**Lattice parameter a and formation energy of crystals of space group Pm-3n**

This brief covers 10 crystals of space group Pm-3n. Their lattice parameter a and formation energy were calculated with PBE, run in GPAW.

| crystal | a (Å) | formation energy (eV/atom) |
|---|---|---|
| V3Pt | 4.8180 | −0.418 |
| Nb3Pb | 5.3613 | 0.090 |
| AgMo3 | 5.0377 | 0.380 |
| Ta3Sb | 5.2957 | −0.100 |
| MgO | 5.6351 | −2.552 |
| Nb3Si | 5.1073 | −0.383 |
| Ta3Si | 5.1283 | −0.258 |
| Ta3Sn | 5.3197 | −0.040 |
| Cr3Ge | 4.5850 | −0.109 |
| V3Si | 4.7116 | −0.460 |

The lattice parameter a does not follow the formation energy in any clear way here. The highest formation energy belongs to AgMo3 and the lowest formation energy to MgO. Along the series V3Si −0.460 eV/atom, Nb3Si −0.383 eV/atom, Ta3Si −0.258 eV/atom, where one element moves down its group, the formation energy rises at every step.